We calculated band gap, formation energy and volume per atom for 6 crystals that contain phosphorus with PBEsol in ABINIT 10.8.3, and the results are collected in the table below.

```
crystal        structure  band gap (eV)  formation energy (eV/atom)  volume per atom (Å³)
Mo2SbP             P-6m2          0.000                     -0.2468                16.494
Ga3P2N              Imm2          0.282                     -0.3517                16.797
Al2InP2N            P3m1          0.000                     -0.4323                18.549
AlGa2P3             P3m1          1.451                     -0.4626                20.239
Au3PS3               R3c          1.421                     -0.0514                20.330
Al3Ga3Sb2As3P         Cm          0.805                     -0.2919                24.169
```

- Al3Ga3Sb2As3P comes out on top for volume per atom with 24.169 Å³, while Mo2SbP sits at the bottom with 16.494 Å³.
- Sorting by band gap mostly sorts by volume per atom as well: crystals with a larger band gap generally show a larger volume per atom.
- AlGa2P3 and Al3Ga3Sb2As3P are a case where it does not hold. AlGa2P3 has 1.451 eV for band gap and Al3Ga3Sb2As3P has 0.805 eV, yet the volume per atom of AlGa2P3 is smaller, at 20.239 Å³ against 24.169 Å³.
- For volume per atom, the mean is 20.986 Å³ across the 3 crystals that contain aluminium and 17.874 Å³ across the others.